This section reports the density, formation energy and mean nearest-neighbour distance of 10 crystals of space group Fm-3m that contain chlorine. The values were computed at the PET-OMat-S level using UPET. Mean atomic masses are taken from the formula of each crystal.

| crystal | density (g/cm³) | mean atomic mass (u) | formation energy (eV/atom) | mean nearest-neighbour distance (Å) |
|---|---|---|---|---|
| K6MnCl8 | 1.9 | 38 | -1.946 | 2.89 |
| Na6MnCl8 | 2.2 | 32 | -1.833 | 2.71 |
| K2LiScCl6 | 2.2 | 34 | -2.187 | 2.72 |
| K3MoCl6 | 2.2 | 43 | -1.666 | 2.77 |
| Li6MnCl8 | 2.3 | 25 | -1.832 | 2.56 |
| Rb2SnCl6 | 2.9 | 56 | -1.677 | 2.74 |
| Rb2MoCl6 | 2.9 | 53 | -1.616 | 2.67 |
| Li2PtCl6 | 3.2 | 47 | -1.081 | 2.56 |
| K2InAuCl6 | 3.5 | 60 | -1.364 | 2.81 |
| Cs2InBiCl6 | 3.5 | 80 | -1.586 | 3.02 |

The formation energy ranges from -2.187 eV/atom for K2LiScCl6 to -1.081 eV/atom for Li2PtCl6. Where the formation energy is higher, the density is mostly higher too. The tendency does not hold for K3MoCl6 and Li6MnCl8. Of the two, K3MoCl6 has the higher formation energy, at -1.666 eV/atom compared with -1.832 eV/atom. Its density, however, is lower: 2.2 g/cm³ compared with 2.3 g/cm³.